Crystals of three elements: minimum direct gaps

The minimum direct gaps given here for 11 crystals of three elements are computed values. They come from PBE calculations carried out with GPAW. Before these calculations, all structures had been relaxed with r2SCAN. The mean atomic mass is derived from the formula of each crystal. It is not an output of the calculations.

```
crystal   structure  mean atomic mass (u)  minimum direct gap (eV)
Al2SiO5        C2/c                 20.26                     6.02
ZrSi3O8        Fmm2                 25.29                     4.88
ZrHf3O8        P2/m                 62.89                     3.78
ZrGeO4         P2_1                 37.98                     3.23
YVO4         I4_1/a                 33.97                     2.66
Cs3AuSe    P6_3/mmc                134.93                     1.88
Zn3Se2S      Cmc2_1                 64.36                     1.62
ZnSiP2        I-42d                 38.85                     1.31
CaZn2As2      P-3m1                 64.14                     0.48
BaCu2S2      I4/mmm                 65.71                     0.42
Ge2TeS         R-3m                 76.23                     0.20
```

Of all crystals listed, Al2SiO5 has the largest minimum direct gap (6.02 eV). Ge2TeS has the smallest minimum direct gap (0.20 eV). Crystals with a higher mean atomic mass tend to have a smaller minimum direct gap. The trend is not strict. Cs3AuSe and CaZn2As2 run against this trend. Cs3AuSe has the higher mean atomic mass (134.93 u against 64.14 u). Yet its minimum direct gap is larger, at 1.88 eV against 0.48 eV. The mean atomic mass of ZrHf3O8 (62.89 u) is close to that of CaZn2As2 (64.14 u). The minimum direct gap, however, is 3.78 eV for ZrHf3O8 and 0.48 eV for CaZn2As2. The mean minimum direct gap is 4.11 eV for the 5 crystals that contain oxygen. It is 0.98 eV for all other crystals listed.